The table holds 13 crystals of space group Cm. It lists their minimum direct gaps. GPAW 26.7.0 was used to compute these with LDA. The geometry of each crystal was first relaxed with PBE. The column for mean atomic mass needs no calculation. It follows directly from the formula.

| crystal | mean atomic mass (u) | minimum direct gap (eV) |
|---|---|---|
| Bi3SbTe5Se | 147 | 0.34 |
| Ge2SnTe3 | 108 | 0.41 |
| Al2GaInSe6 | 71 | 0.36 |
| CdSn3O4 | 67 | 0.99 |
| Ga3InAsP3 | 61 | 0.58 |
| Ga2AsP | 61 | 0.66 |
| Si7Ge4Sn3 | 60 | 0.27 |
| Al2GaAs2P | 51 | 1.40 |
| Ga5InN6 | 46 | 1.16 |
| Al2GaInS6 | 43 | 0.70 |
| Al5GaSbP5 | 40 | 0.80 |
| AlGa2InO6 | 38 | 1.54 |
| Al2GaInO6 | 33 | 2.67 |

Crystals with a higher mean atomic mass mostly have a smaller minimum direct gap. This is a tendency, not a strict rule. An exception: Ge2SnTe3 has a mean atomic mass of 108 u, above the 60 u of Si7Ge4Sn3. Its minimum direct gap, 0.41 eV, is larger than the 0.27 eV of Si7Ge4Sn3.